### Point defects in crystals that contain tungsten, calculated density of states near the Fermi level and change in volume per atom

Below are 11 point defects in crystals that contain tungsten with their density of states near the Fermi level and change in volume per atom. All values were calculated with PBEsol using the unnamed plane-wave code.

```
crystal	crystal structure	defect	DOS within 0.4 eV of the Fermi level (states/eV per atom)	change in volume (%)
WB2	P6_3/mmc	12.5% Ga	0.377	11.0
W3Si5Ge	Fmm2	In-doped, cell of 27 atoms	0.191	2.4
Al10WMo	P312	In-doped, cell of 48 atoms	0.200	1.0
Hf3W3C5	Cm	6.67% B	0.335	0.6
VW3Si6Ge2	C2/m	As-doped, cell of 36 atoms	0.246	0.5
TiWO5	Pmn2_1	10% F	0.228	0.0
Nb3W	Pmmm	16.7% Ta, −0.8% biaxial strain in the (100) plane	0.999	-0.1
WMo	Pmm2	V-doped, cell of 32 atoms	0.539	-0.5
Ir3W	P6_3/mmc	V-doped, cell of 24 atoms	0.537	-0.7
TaW	P2/m	V-doped, cell of 32 atoms	0.742	-0.8
W7Mo	P-4m2	3.57% Mn	0.502	-1.1
```

Density of states near the Fermi level and change in volume per atom tend to move in opposite directions in this table. Nb3W with 16.7% Ta and W7Mo with 3.57% Mn do not fit. The density of states near the Fermi level is higher for Nb3W with 16.7% Ta (0.999 states/eV per atom against 0.502 states/eV per atom), while the change in volume per atom of Nb3W with 16.7% Ta is larger (-0.1 % against -1.1 %).